Mean nearest-neighbour distance and density for a set of crystals of space group Cm that contain sulfur

For 14 crystals of space group Cm that contain sulfur we calculated the mean nearest-neighbour distance and density with rev-vdW-DF2, using VASP, and collected the results in the table below. The column with the mean atomic mass was not calculated. It is simply worked out from the chemical formula.

| crystal | mean atomic mass (u) | mean nearest-neighbour distance (Å) | density (g/cm³) |
|---|---|---|---|
| Bi3SbS8 | 83.77 | 2.444 | 5.84 |
| In8Te2Se3S3 | 94.18 | 2.655 | 5.16 |
| Bi3SbSe4S2 | 112.87 | 2.835 | 6.81 |
| Ni2P2Te3S3 | 65.83 | 2.246 | 4.93 |
| Zr4Se5S3 | 71.33 | 2.590 | 4.91 |
| Pt3TeSe4S | 117.86 | 2.516 | 9.19 |
| TiMoSnS6 | 50.54 | 2.443 | 4.25 |
| W2Mo2Te7S | 123.74 | 2.654 | 8.37 |
| Bi5SbTe4S5 | 122.49 | 2.856 | 6.82 |
| Re4Te7S | 139.17 | 2.620 | 9.60 |
| Ga4Te2SeS | 80.64 | 2.499 | 4.95 |
| WMoTe2S2 | 99.85 | 2.514 | 7.47 |
| Bi4Te3SeS2 | 136.18 | 2.980 | 7.34 |
| PbSnS2 | 97.51 | 2.909 | 6.34 |

Across the table, a higher mean atomic mass tends to go with a larger mean nearest-neighbour distance. Re4Te7S and PbSnS2 are an example where the tendency fails: the mean atomic mass of Re4Te7S is higher (139.17 u against 97.51 u), and still its mean nearest-neighbour distance, 2.620 Å, is smaller than the 2.909 Å found for PbSnS2.

The same happens for Pt3TeSe4S and In8Te2Se3S3. Although Pt3TeSe4S has a higher mean atomic mass (117.86 u, against 94.18 u for In8Te2Se3S3), its mean nearest-neighbour distance is smaller, at 2.516 Å compared with 2.655 Å. The largest mean nearest-neighbour distance here is that of Bi4Te3SeS2, 2.980 Å, and the smallest is that of Ni2P2Te3S3, 2.246 Å.